Listed below are 10 crystals of the ReO3 type together with their elastic constant C11 and lattice parameter a. These quantities were computed with PET-OMAD-S, and the calculations were run in UPET.

```
crystal  C11 (GPa)  a (Å)
WSe3        187.32   4.88
WS3         229.88   4.64
BiF3        170.10   4.52
YF3         201.91   4.33
ScF3        245.89   4.02
WO3         614.23   3.81
MoO3        559.58   3.79
ReO3        642.05   3.75
OsO3        605.54   3.73
AlF3        299.94   3.61
```

Of all the entries, ReO3 shows the highest elastic constant C11 (642.05 GPa), while BiF3 shows the lowest elastic constant C11 (170.10 GPa). The table shows a tendency for the lattice parameter a to decrease as the elastic constant C11 increases, such that crystals with a higher elastic constant C11 mostly have a smaller lattice parameter a. A counterexample is provided by WO3 and AlF3. With an elastic constant C11 of 614.23 GPa, WO3 exceeds the 299.94 GPa of AlF3 in this respect, yet its lattice parameter a is larger: 3.81 Å, as opposed to 3.61 Å for AlF3.